Densities of crystals of space group F-43m

The following table covers 9 crystals of space group F-43m. Their densities are not measured values but results of PBEsol calculations that I carried out with VASP 6.6.1. Unlike the other columns, the mean atomic mass was not calculated but derived from the formula of each crystal.

```
crystal	density (g/cm³)	mean atomic mass (u)
NaInH4	4.0	23.64
Si15Ge	2.5	30.87
KBaLiZnF6	4.6	36.27
BaNaIrH6	5.1	39.84
LaYAl4	4.5	55.96
ZrNbFe4	8.6	67.92
Ge15Sn	5.3	75.51
LuInNi4	10.6	87.43
LaInPt4	15.4	172.34
```

A higher density usually goes together with a higher mean atomic mass in this table. Compared with Si15Ge, NaInH4 has a higher density, 4.0 g/cm³ against 2.5 g/cm³. Its mean atomic mass, however, is lower: 23.64 u for NaInH4 and 30.87 u for Si15Ge.

The volume per atom of Si15Ge is 20.20 Å³, and that of NaInH4 is 9.73 Å³. This difference explains why Si15Ge is less dense than NaInH4 although its atoms are heavier. The 3 crystals that contain indium have a mean density of 10.0 g/cm³, and the others one of 5.1 g/cm³.